# Crystals that contain hydrogen, with calculated band gap and effective hole mass

Listed below are 12 crystals that contain hydrogen with their band gap and effective hole mass, as calculated with PBEsol+D3 in SIESTA 5.4.2.

<table>
<tr><th>crystal</th><th>structure</th><th>band gap (eV)</th><th>hole mass (mₑ)</th></tr>
<tr><td>K2HF</td><td>P4/mmm</td><td>3.924</td><td>1.13</td></tr>
<tr><td>Rb4HCl3</td><td>P4/mmm</td><td>3.240</td><td>1.79</td></tr>
<tr><td>K3CdH5</td><td>I4/mcm</td><td>3.372</td><td>1.84</td></tr>
<tr><td>Li6HS2I</td><td>C2</td><td>2.872</td><td>1.11</td></tr>
<tr><td>NaH</td><td>rock salt</td><td>3.696</td><td>1.38</td></tr>
<tr><td>Ca4H3F5</td><td>P-43m</td><td>4.753</td><td>2.13</td></tr>
<tr><td>Ca4H7F</td><td>P-43m</td><td>0.793</td><td>0.29</td></tr>
<tr><td>KH</td><td>rock salt</td><td>3.239</td><td>1.05</td></tr>
<tr><td>SnH5CI2BrN2</td><td>Pm</td><td>0.733</td><td>0.16</td></tr>
<tr><td>SnH5CIBr2N2</td><td>Pm</td><td>1.094</td><td>0.20</td></tr>
<tr><td>K6ZnCdH10</td><td>I-42m</td><td>3.448</td><td>1.63</td></tr>
<tr><td>K3ZnH5</td><td>I4/mcm</td><td>3.524</td><td>1.42</td></tr>
</table>

Crystals with a larger effective hole mass tended to have a larger band gap as well. The tendency did not hold for Rb4HCl3 and K2HF. With a larger effective hole mass (1.79 mₑ against 1.13 mₑ), Rb4HCl3 nevertheless had the smaller band gap of the two (3.240 eV against 3.924 eV). The effective hole mass ranged from 0.16 mₑ for SnH5CI2BrN2 to 2.13 mₑ for Ca4H3F5.

PBEsol+D3 usually gives band gaps smaller than those measured, and this was expected to apply here as well.